# Sheets that contain tellurium: mean nearest-neighbour distance, energy above the bulk and ionisation energy

12 sheets that contain tellurium were calculated with r2SCAN+rVV10 in the unnamed code. The table gives their mean nearest-neighbour distance, energy above the bulk and ionisation energy.

| crystal | form | mean nearest-neighbour distance (Å) | energy above the bulk (J/m²) | ionisation energy (eV) |
|---|---|---|---|---|
| PbBi2Te4 | single layer | 3.124 | 0.29 | 5.60 |
| Bi2Te3 | single layer | 3.093 | 0.30 | 5.63 |
| SnBiSbTe4 | 2 layers | 3.074 | 0.31 | 4.92 |
| Bi4Sb2Te8S | single layer | 3.019 | 0.29 | 5.35 |
| SnTe | 2 layers | 2.950 | 0.53 | 4.18 |
| InTe | single layer | 2.811 | 0.23 | 5.70 |
| ScInTe3 | single layer | 2.805 | 0.26 | 5.45 |
| MoTe4Br | single layer | 2.758 | 0.30 | 5.31 |
| WTe2 | 2 layers | 2.722 | 0.38 | 4.84 |
| WMoTe4 | 3 layers | 2.720 | 0.34 | 4.98 |
| SiSbTe3 | 2 layers | 2.592 | 0.30 | 4.94 |
| CrSiTe3 | single layer | 2.522 | 0.28 | 5.22 |

Where the ionisation energy is higher, the energy above the bulk is usually lower. Compare Bi2Te3 with CrSiTe3: ionisation energy 5.63 eV and 5.22 eV, energy above the bulk 0.30 J/m² and 0.28 J/m². Here the higher ionisation energy comes with the higher energy above the bulk.